# Boron interstitials in crystals that contain boron: maximum shift of a host atom and density of states near the Fermi level

The table lists the maximum shift of a host atom and density of states near the Fermi level of 14 boron interstitials in crystals that contain boron, calculated with PBEsol in VASP 6.6.1.

| crystal | crystal structure | defect | max. shift of a host atom (Å) | DOS within 0.4 eV of the Fermi level (states/eV per atom) |
|---|---|---|---|---|
| OsB2 | Pmmn | B interstitial, cell of 25 atoms | 0.171 | 0.233 |
| PtRh5B6 | R32 | B interstitial, cell of 25 atoms | 0.190 | 0.295 |
| Ti2ReB2 | P4/mbm | B interstitial, cell of 31 atoms | 0.307 | 0.296 |
| ZrB2 | P6/mmm | B interstitial, cell of 25 atoms | 0.705 | 0.155 |
| YB6 | Pm-3m | B interstitial, cell of 29 atoms | 0.590 | 0.102 |
| NbB2 | P6/mmm | B interstitial, cell of 25 atoms | 0.721 | 0.293 |
| MoB4 | Immm | B interstitial, cell of 26 atoms | 0.787 | 0.155 |
| RuB2 | Pmmn | B interstitial, cell of 25 atoms | 0.144 | 0.277 |
| HfB2 | P6/mmm | B interstitial, cell of 25 atoms | 0.701 | 0.142 |
| TaB | Cmcm | B interstitial, cell of 29 atoms | 0.497 | 0.231 |
| AlPd6BBi | P-6 | B interstitial, cell of 28 atoms | 0.784 | 0.277 |
| YB2C2 | P4/mbm | B interstitial, cell of 41 atoms | 0.130 | 0.148 |
| LaB6 | Pm-3m | B interstitial, cell of 29 atoms | 0.769 | 0.135 |
| TaB2 | P6/mmm | B interstitial, cell of 25 atoms | 0.718 | 0.263 |

At 0.787 Å, the maximum shift of a host atom of the B interstitial in MoB4 is the largest in the set. The B interstitial in YB2C2 has the smallest, 0.130 Å. These results do not tie the density of states near the Fermi level to the maximum shift of a host atom in any consistent way. The maximum shift of a host atom hardly separates the B interstitial in MoB4 (0.787 Å) from the B interstitial in AlPd6BBi (0.784 Å), while the density of states near the Fermi level does: 0.155 states/eV per atom against 0.277 states/eV per atom.